# Density, Fermi velocity, mean nearest-neighbour distance and density of states near the Fermi level in elemental crystals

The table below lists 6 elemental crystals. For each crystal it gives the density, Fermi velocity, mean nearest-neighbour distance and density of states near the Fermi level. All values were calculated with revPBE+D3(BJ) in Quantum ESPRESSO.

| crystal | structure | density (g/cm³) | mean Fermi velocity (×10⁵ m/s) | mean nearest-neighbour distance (Å) | DOS within 0.2 eV of the Fermi level (states/eV per atom) |
|---|---|---|---|---|---|
| Se | Pm-3m | 6.16 | 16.536 | 2.7713 | 0.47 |
| Sn | I4_1/amd | 7.37 | 12.932 | 3.0144 | 0.47 |
| Si | I4_1/amd | 3.27 | 12.525 | 2.4406 | 0.35 |
| Ge | I4_1/amd | 6.64 | 13.638 | 2.6399 | 0.38 |
| Te | Pm-3m | 6.96 | 16.474 | 3.1229 | 0.52 |
| Al | hcp | 2.90 | 14.767 | 2.7904 | 0.40 |

Which crystal has the largest mean nearest-neighbour distance? The answer is Te, with 3.1229 Å. The smallest mean nearest-neighbour distance is found for Si, with 2.4406 Å. A pattern appears when we sort by density of states near the Fermi level. As the density of states near the Fermi level becomes higher, the mean nearest-neighbour distance mostly becomes larger. Some crystals may break the pattern. Take Se and Al as a counterexample. Their density of states near the Fermi level values are 0.47 states/eV per atom and 0.40 states/eV per atom. Their mean nearest-neighbour distance values are 2.7713 Å and 2.7904 Å. So Se has the higher density of states near the Fermi level, but its mean nearest-neighbour distance is smaller.